**Mean nearest-neighbour distance and density in a set of crystals of space group Pm-3m**

In this example we look at 8 crystals of space group Pm-3m. For each of them the table gives the mean nearest-neighbour distance and density, all calculated with SevenNet-l3i5 using SevenNet 0.13.0.

| crystal | mean nearest-neighbour distance (Å) | density (g/cm³) |
|---|---|---|
| CdNi3N | 2.09 | 8.792 |
| HfNb3N4 | 2.24 | 9.522 |
| Sn3PbTe4 | 3.23 | 6.635 |
| Zr3TiO8 | 2.17 | 5.702 |
| Zr3VN4 | 2.27 | 6.747 |
| SrB6 | 1.90 | 3.419 |
| Y3AlN4 | 2.40 | 5.263 |
| La3InO | 2.77 | 6.797 |

Of all the crystals listed, Sn3PbTe4 has the largest mean nearest-neighbour distance (3.23 Å) and SrB6 the smallest (1.90 Å). If we compare the density with the mean nearest-neighbour distance, no clear pattern appears in these data. Two crystals can be alike in one property and quite different in another. Sn3PbTe4 and Zr3VN4 have nearly the same density, 6.635 g/cm³ and 6.747 g/cm³, but their mean nearest-neighbour distance differs clearly, at 3.23 Å and 2.27 Å.